This table gives calculated band gap, lattice parameter a and formation energy for 8 crystals of space group Pmm2 that contain phosphorus. The method is r2SCAN+D3(BJ), and the calculations were done in VASP. The mean atomic mass is taken from the formula of each crystal. It is not a result of the calculations.

| crystal | band gap (eV) | a (Å) | formation energy (eV/atom) | mean atomic mass (u) |
|---|---|---|---|---|
| AlB3PN3 | 1.87 | 2.7903 | -0.67 | 16.55 |
| Al4B4PN7 | 1.84 | 2.8705 | -0.77 | 17.51 |
| Mg3AsP | 1.62 | 4.2115 | -0.72 | 35.76 |
| AlGa2BP4 | 1.22 | 3.7013 | 0.11 | 37.64 |
| InB3PN3 | 0.46 | 2.8491 | -0.16 | 27.53 |
| ScB7P8 | 0.00 | 3.2340 | 0.04 | 23.03 |
| SiGeP2Cl2 | 0.00 | 3.5197 | -0.05 | 38.93 |
| B7SbP8 | 0.00 | 3.2563 | 0.25 | 27.83 |

In most pairs of crystals, the one with the higher formation energy has the smaller band gap. AlGa2BP4 and SiGeP2Cl2 go against this. Although AlGa2BP4 has the higher formation energy of the two (0.11 eV/atom and -0.05 eV/atom), its band gap of 1.22 eV is larger than the 0.00 eV of SiGeP2Cl2. Crystals that contain aluminium, 3 in all, average 1.64 eV in band gap, against 0.42 eV for the rest.